Calculated values of effective hole mass and mean nearest-neighbour distance are given below for 8 crystals that contain silicon. All calculations were performed with PBE+D3 in SIESTA.

| crystal | structure | hole mass (mₑ) | mean nearest-neighbour distance (Å) |
|---|---|---|---|
| Si3SnO8 | P2 | 1.3 | 1.798 |
| Mg2SiSnP4 | I-4 | 0.4 | 2.372 |
| SiS2 | Ibam | 1.6 | 2.165 |
| Si3N4 | P6_3/m | 1.0 | 1.745 |
| Mg3Si2SnN6 | P31m | 1.4 | 1.857 |
| Mg2SiGeN4 | Pc | 1.7 | 1.859 |
| SiGe3As4O2 | P1 | 0.4 | 2.059 |
| ZnSiN2 | Pna2_1 | 1.2 | 1.823 |

The mean nearest-neighbour distance ranges from 1.745 Å for Si3N4 to 2.372 Å for Mg2SiSnP4. Across the table, the effective hole mass shows no clear dependence on the mean nearest-neighbour distance. Calculations of this kind do not establish that every one of these crystals can be made. Some of them exist only on paper.